## Table of surface energy, density of states near the Fermi level and work function for films with (100) faces

This table gives calculated surface energy, density of states near the Fermi level and work function for 9 films with (100) faces. The method is r2SCAN, and the calculations were done in VASP 6.6.1.

```
crystal        crystal structure    film  surface energy (J/m²)  DOS within 0.2 eV of the Fermi level (states/eV per atom)  work function (eV)
Ba2Bi(100)                I4/mmm  10.4 Å                   0.38                                                      0.566                 2.1
BaSi(100)                   Cmcm   9.9 Å                   0.84                                                      0.627                 2.8
Ba2Cu3O5(100)               Cmmm   5.9 Å                   0.75                                                      0.273                 3.5
V2In(100)                 I4/mmm   6.3 Å                   2.20                                                      1.233                 3.6
LaPd2Ge2(100)             I4/mmm   6.5 Å                   1.32                                                      0.817                 3.9
HfNiGe2(100)              Pmn2_1   7.8 Å                   1.35                                                      0.522                 4.3
YCuAs2(100)               P4/nmm   3.9 Å                   1.02                                                      0.242                 4.3
NbW8(100)                 I4/mmm   9.5 Å                   4.28                                                      0.657                 4.4
GaRu3(100)                I4/mmm   3.7 Å                   2.25                                                      0.768                 4.7
```

In most pairs of crystals, the one with the larger work function also has the higher surface energy. YCuAs2(100) and V2In(100) go against this. Although YCuAs2(100) has the larger work function of the two (4.3 eV and 3.6 eV), its surface energy of 1.02 J/m² is lower than the 2.20 J/m² of V2In(100).